# Crystals of three elements: densities of states near the Fermi level

We calculate the densities of states near the Fermi level of 16 crystals of three elements with LDA, running SIESTA, and collect the results in this table. We take the crystal structures from relaxations carried out with r2SCAN. The mean atomic mass does not come from the calculations. It follows directly from the formula.

```
crystal	structure	DOS within 0.2 eV of the Fermi level (states/eV per atom)	mean atomic mass (u)
Ti3NbMo4	P4/mmm	1.405	77.5
TaCuRu2	Heusler	1.263	111.7
FeCo4Ni4	I4/mmm	1.075	58.5
HfTi5Si4	P4/m	0.804	53.0
Hf2ZnC	P6_3/mmc	0.619	108.6
W2Mo3N5	P-6m2	0.591	72.6
ZrMoN2	R-3m	0.534	53.8
WSiC2	P6_3mc	0.453	59.0
Mg2TaPt3	P4/mmm	0.420	135.8
SrRhGe3	I4mm	0.355	81.7
SrNiGe3	I4mm	0.345	72.8
SrIrGe3	I4mm	0.344	99.5
Al2RhIr	P4/mmm	0.282	87.3
HfNiSi2	Pmn2_1	0.281	73.3
TaNbS8	P422	0.229	53.0
Ta2NbN3	Amm2	0.062	82.8
```

At 1.405 states/eV per atom, the density of states near the Fermi level of Ti3NbMo4 is the highest in the table. Ta2NbN3 sits at the other end with 0.062 states/eV per atom. In these data, the mean atomic mass does not follow the density of states near the Fermi level in any clear way. For the 3 crystals that contain molybdenum, the density of states near the Fermi level averages 0.843 states/eV per atom, compared with 0.502 states/eV per atom for the rest.